For 9 crystals that contain nitrogen, the table gives the band gaps. These are calculated values, obtained with r2SCAN+D3(BJ) in GPAW 26.7.0. Structure relaxation had been done separately, with PBE+D3(BJ). Only the mean atomic mass is not a calculated result. It is obtained from the chemical formula.

```
crystal       structure  mean atomic mass (u)  band gap (eV)
NaLiH8C6N6O8         P1                    11            5.0
GaBSbN            P-6m2                    54            0.0
InN               P-6m2                    64            0.0
InBAsN            P-6m2                    54            0.7
MgSiN2            P-6m2                    20            0.0
Al3GaB4N8          Pmm2                    19            2.8
ZnHgNCl            P3m1                    79            0.0
LiH2N           P-42_1m                     6            4.5
MgSiN2              R3m                    20            2.2
```

In general, crystals with a higher mean atomic mass have a smaller band gap, although the relation is only approximate. Compare InBAsN and MgSiN2 (P-6m2). The mean atomic mass is higher for InBAsN (54 u against 20 u), but the band gap of InBAsN is larger (0.7 eV against 0.0 eV), contrary to the trend.